Below you find the formation energy, longitudinal speed of sound and elastic constant C11 of 8 crystals that contain gallium. None of these values were measured. They were calculated with PBE+D3(BJ) in CP2K.

```
crystal        structure  formation energy (eV/atom)  longitudinal speed of sound (km/s)  C11 (GPa)
Ga2In2Bi3As          R3m                        0.04                               3.037      62.85
Ga2In2Sb3As          R3m                       -0.09                               3.737      79.26
SrGa3         Cu3Au type                       -0.23                               3.807      72.39
AlGaIn2Sb4           R3m                       -0.07                               3.837      80.31
Al2GaSb2As          P3m1                       -0.15                               4.633      98.67
GaP          zinc blende                       -0.45                               6.091     131.49
Al2GaInO6             R3                       -2.36                               7.747     383.01
GaAlN2             P-4m2                       -1.01                               8.468     372.99
```

The elastic constant C11 and the longitudinal speed of sound tend to move together. Where the elastic constant C11 is higher, the longitudinal speed of sound is usually higher too. A few crystals may not follow this. Here is one exception. The elastic constant C11 of Ga2In2Sb3As is 79.26 GPa, and that of SrGa3 is 72.39 GPa. So Ga2In2Sb3As has the higher elastic constant C11. But the longitudinal speed of sound of Ga2In2Sb3As is lower: 3.737 km/s, compared with 3.807 km/s for SrGa3. Take the 4 crystals that contain aluminium. Their elastic constant C11 averages 233.75 GPa. The other crystals average 86.50 GPa.

Not every crystal here has been made. Some exist only on paper, and calculations of this kind cannot tell us which ones can be.